We ran PBE calculations in VASP for 15 crystals that contain cadmium. The table shows the resulting minimum optical phonon frequency and transverse speed of sound. The mean atomic mass is not a calculated result. It follows from the formula.

```
crystal             min. optical phonon at Γ (cm⁻¹)  transverse speed of sound (km/s)  mean atomic mass (u)
HgCdTe2 (R3m)                                  23.5                             1.421                   142
Mg4CdSe5 (R3m)                                 29.3                             2.092                    60
ZnCd3Te2Se2 (Cm)                               30.7                             1.700                   102
CdHgS2 (P3m1)                                  31.9                             1.662                    94
Zn5CdSe2S4 (P3m1)                              34.0                             2.456                    60
Mg2Cd2TeSe3 (Pmm2)                             35.6                             1.825                    80
CdPbF4 (P4/mmm)                                75.2                             1.637                    66
Cd2GeSnO6 (R3)                                 78.6                             3.226                    51
Hf2CdAg (P4mm)                                 81.9                             1.972                   144
In2CdO4 (spinel)                               83.0                             2.584                    58
CaCdF4 (Pmmn)                                  83.5                             2.674                    38
Mg2ZnCdO4 (R3m)                                92.4                             3.546                    36
SrCdF4 (P4/mmm)                               103.5                             2.041                    46
CdPt3 (Cu3Au type)                            107.0                             1.739                   174
CdAs2O6 (P-31m)                               122.4                             3.213                    40
```

In most cases, the crystal with the higher transverse speed of sound has the lower mean atomic mass. Compare Hf2CdAg and CdPbF4. Hf2CdAg has a higher transverse speed of sound (1.972 km/s, against 1.637 km/s for CdPbF4), but a higher mean atomic mass (144 u, against 66 u). For the 4 crystals that contain oxygen, the transverse speed of sound averages 3.142 km/s. The remaining crystals average 1.929 km/s.